The table below lists the surface energy, band gap and electron affinity of 7 films with (110) faces that contain arsenic. All values were calculated with LDA in CP2K.

| crystal | crystal structure | film | surface energy (J/m²) | band gap (eV) | electron affinity (eV) |
|---|---|---|---|---|---|
| BAs(110) | zinc blende | 8.5 Å | 1.9 | 0.436 | 4.9 |
| ScAsO4(110) | I4_1/amd | 9.5 Å | 1.1 | 3.398 | 4.7 |
| Ga3AsN2(110) | Cmc2_1 | 10.3 Å | 1.0 | 1.196 | 4.4 |
| Mn2As2O7(110) | C2/m | 5.2 Å | 0.8 | 1.276 | 4.6 |
| CdGeAs2(110) | I-42d | 12.6 Å | 0.7 | 0.616 | 4.4 |
| InAs(110) | zinc blende | 10.8 Å | 0.6 | 0.604 | 4.3 |
| In2SbAs(110) | I-42d | 13.4 Å | 0.6 | 0.520 | 4.3 |

In general, the electron affinity rises with the surface energy, though not in every case. The tendency does not hold for Ga3AsN2(110) and Mn2As2O7(110). Of the two, Ga3AsN2(110) has the higher surface energy, at 1.0 J/m² compared with 0.8 J/m². Its electron affinity, however, is smaller: 4.4 eV compared with 4.6 eV.